For 7 sheets that contain magnesium I ran r2SCAN+D3(BJ) calculations in VASP to get the ionisation energy and band gap. The values are in the table. The structures are not relaxed at this level. I took them from a PBE+D3(BJ) relaxation done beforehand.

```
crystal           form  ionisation energy (eV)  band gap (eV)
MgSn2O3       2 layers                     5.1          1.339
Mg2SnBr6      2 layers                     6.5          3.059
MgZnH4O4      2 layers                     4.1          3.272
MgI2          2 layers                     6.7          4.196
MgBr2         3 layers                     7.7          5.478
Mg2ZnCl6  single layer                     8.4          5.812
MgCl2         4 layers                     8.4          6.572
```

As a rough rule, a higher ionisation energy comes with a larger band gap in these crystals. One exception is MgSn2O3: its ionisation energy is higher than that of MgZnH4O4 (5.1 eV against 4.1 eV), yet its band gap is smaller (1.339 eV against 3.272 eV). The band gap runs from 1.339 eV for MgSn2O3 up to 6.572 eV for MgCl2.